For 11 point defects in crystals that contain arsenic, the table gives the maximum shift of a host atom, density of states near the Fermi level and defect formation energy as calculated with PBEsol in VASP 6.6.1.

| crystal | crystal structure | defect | max. shift of a host atom (Å) | DOS within 0.4 eV of the Fermi level (states/eV per atom) | defect formation energy (eV) |
|---|---|---|---|---|---|
| TaSiAs | P4/nmm | O interstitial, cell of 25 atoms | 0.39 | 0.3 | -0.2 |
| MgSiAs2 | R-3m | Li interstitial, cell of 53 atoms | 0.31 | 0.4 | -0.1 |
| AlIn3Sb3As | R3m | As-on-In antisite (site 1 of 3), cell of 32 atoms | 0.30 | 0.5 | 0.1 |
| Li2AlAuAs2 | R3m | Au-on-Al antisite, cell of 24 atoms | 0.24 | 0.2 | 0.1 |
| AlBSbAs | Pmm2 | As vacancy, cell of 31 atoms | 2.21 | 0.1 | 0.6 |
| CaPd2As2 | I4/mmm | Pd vacancy, cell of 24 atoms | 0.16 | 0.4 | 0.7 |
| GaInAsN | P3m1 | As vacancy, cell of 35 atoms | 0.36 | 0.1 | 1.8 |
| MoAs | P6_3/mmc | As vacancy, cell of 31 atoms | 0.08 | 0.6 | 2.4 |
| MoAsP | Cm | Mo interstitial, cell of 37 atoms | 0.33 | 0.4 | 3.1 |
| CaCo2As2 | I4/mmm | As vacancy, cell of 24 atoms | 0.11 | 0.8 | 3.1 |
| Sr2Sc2As2C | P-6m2 | Sc vacancy (6-fold site), cell of 27 atoms | 0.30 | 0.6 | 4.1 |

The As vacancy in AlBSbAs tops the table in maximum shift of a host atom with 2.21 Å, while the As vacancy in MoAs is at the bottom with 0.08 Å. On the whole, the maximum shift of a host atom is smaller where the density of states near the Fermi level is higher. Not all crystals follow this. The Li interstitial in MgSiAs2 has a higher density of states near the Fermi level than the Au-on-Al antisite in Li2AlAuAs2 (0.4 states/eV per atom against 0.2 states/eV per atom) but a larger maximum shift of a host atom (0.31 Å against 0.24 Å). Each defect is neutral, and its energy counts atoms as exchanged with the pure elements.